**Table of density and mean nearest-neighbour distance: crystals of space group I4mm that contain gold**

Below are calculated values of the density and mean nearest-neighbour distance for 9 crystals of space group I4mm that contain gold. The method throughout was PET-OMAD-S, run in UPET 0.3.1. The column of mean atomic mass comes from the chemical formula, not from the calculations.

| crystal | density (g/cm³) | mean atomic mass (u) | mean nearest-neighbour distance (Å) |
|---|---|---|---|
| In2AuSn2 | 9.269 | 132.8 | 3.099 |
| YZnAu | 9.858 | 117.1 | 2.894 |
| In2Ag2Au | 11.057 | 128.5 | 2.796 |
| SrAuGe3 | 7.863 | 100.5 | 2.722 |
| CuAgAu | 13.600 | 122.8 | 2.672 |
| InCu2Au2Sn | 11.933 | 125.8 | 2.670 |
| LaAl3Au | 6.818 | 83.4 | 2.667 |
| Cu2AuPdSn2 | 10.895 | 111.3 | 2.649 |
| SrAuSi3 | 6.447 | 73.8 | 2.647 |

The mean nearest-neighbour distance is largest for In2AuSn2 (3.099 Å) and smallest for SrAuSi3 (2.647 Å). Where the mean nearest-neighbour distance is larger, the mean atomic mass is mostly higher as well, though not in every case. Compare YZnAu and InCu2Au2Sn. Although YZnAu has the larger mean nearest-neighbour distance (2.894 Å, with 2.670 Å for InCu2Au2Sn), its mean atomic mass is lower, at 117.1 u against 125.8 u. Although the mean nearest-neighbour distance of CuAgAu (2.672 Å) is close to that of LaAl3Au (2.667 Å), the mean atomic mass is quite different, 122.8 u for CuAgAu and 83.4 u for LaAl3Au.